### Mean nearest-neighbour distance and minimum direct gap of crystals of three elements

We ran PBE+U calculations in SIESTA 5.4.2 on 12 crystals of three elements, and the table shows the resulting mean nearest-neighbour distance and minimum direct gap.

```
crystal           mean nearest-neighbour distance (Å)  minimum direct gap (eV)
GeCO4 (F-43m)                                   1.446                    2.466
WSO6 (P4mm)                                     1.627                    1.364
SnSiO4 (F-43m)                                  1.687                    2.265
GeSnO4 (F-43m)                                  1.788                    1.071
TaVO5 (Cmcm)                                    1.828                    1.058
SiGeO4 (Cmmm)                                   1.833                    2.201
BiVO4 (I4_1/amd)                                1.861                    3.039
TaNbO5 (Cmcm)                                   1.918                    1.193
TiZnO3 (R3c)                                    1.935                    2.974
ScTaO4 (P-4m2)                                  2.023                    2.848
CaTiO3 (Amm2)                                   2.025                    2.909
NbVS5 (Pmn2_1)                                  2.210                    0.683
```

BiVO4 shows the largest minimum direct gap in this set, 3.039 eV, and NbVS5 the smallest, 0.683 eV. Knowing the mean nearest-neighbour distance of a crystal here does not tell you much about its minimum direct gap, since the two are not related in any obvious way. TaVO5 and SiGeO4 match closely in mean nearest-neighbour distance (1.828 Å versus 1.833 Å) but are well apart in minimum direct gap, where TaVO5 has 1.058 eV and SiGeO4 has 2.201 eV.